For 15 crystals that contain gold, the following table gives the Poisson's ratio and maximum zone-centre phonon frequency without LO shift as calculated with MACE-MPA-0 in MACE.

| crystal | Poisson's ratio | max. phonon at Γ, no LO shift (cm⁻¹) |
|---|---|---|
| Mn3Zn2Au (Cmmm) | 0.2933 | 221.1 |
| Ni2AgAu (P2/m) | 0.3393 | 225.8 |
| NaLa3Au2O6 (C2/m) | 0.3458 | 552.0 |
| Th2AlAu3 (P-6m2) | 0.3474 | 222.9 |
| GaAuS2 (R-3m) | 0.3532 | 408.2 |
| LaAuSe2 (Pnnm) | 0.3539 | 214.9 |
| Ta2AuPd (Pmmm) | 0.3565 | 168.1 |
| Fe2Ni3Au3 (P-4m2) | 0.3568 | 214.3 |
| AlIn2AuSb4 (P-4m2) | 0.3610 | 274.3 |
| Be4CdAu3 (R3) | 0.3692 | 392.2 |
| ErAlAu (half-Heusler) | 0.3717 | 198.0 |
| CuAu2Sn3 (C2/m) | 0.3823 | 179.1 |
| InCuAu2Sn4 (P2/m) | 0.4046 | 166.3 |
| InAu2Sb (Pmmn) | 0.4087 | 157.3 |
| CdAu2Pt2Ge (P-6m2) | 0.4617 | 177.3 |

The Poisson's ratio is highest for CdAu2Pt2Ge, at 0.4617, and lowest for Mn3Zn2Au, at 0.2933. On the whole, the Poisson's ratio falls as the maximum zone-centre phonon frequency without LO shift rises, with some exceptions. An exception is GaAuS2: its maximum zone-centre phonon frequency without LO shift of 408.2 cm⁻¹ is higher than that of Mn3Zn2Au (221.1 cm⁻¹), while its Poisson's ratio of 0.3532 is higher than that of Mn3Zn2Au (0.2933).